### Elemental crystals: elastic constant C12 and Debye temperature

The table lists elastic constant C12 and Debye temperature for 13 elemental crystals, all computed with SCAN in VASP 6.6.1.

| crystal | structure | C12 (GPa) | elastic Debye temperature (K) |
|---|---|---|---|
| Fe | bcc | 170.65 | 258.67 |
| Ni | fcc | 205.77 | 550.38 |
| Cu | fcc | 143.31 | 386.27 |
| Ir | fcc | 252.15 | 469.04 |
| Zr | fcc | 76.36 | 265.68 |
| Pd | fcc | 183.38 | 257.99 |
| Ag | fcc | 98.13 | 227.04 |
| Al | fcc | 65.08 | 374.95 |
| Fe | fcc | 276.24 | 728.68 |
| Mo | bcc | 159.71 | 474.48 |
| Sn | diamond | 31.15 | 205.18 |
| Ru | fcc | 246.75 | 564.64 |
| Ta | bcc | 170.07 | 241.52 |

The highest Debye temperature belongs to Fe (fcc) (728.68 K) and the lowest to Sn (205.18 K). Where the Debye temperature is higher, the elastic constant C12 is mostly higher as well. Compare Cu and Pd: the Debye temperature of Cu is higher (386.27 K against 257.99 K), while its elastic constant C12 is lower (143.31 GPa against 183.38 GPa).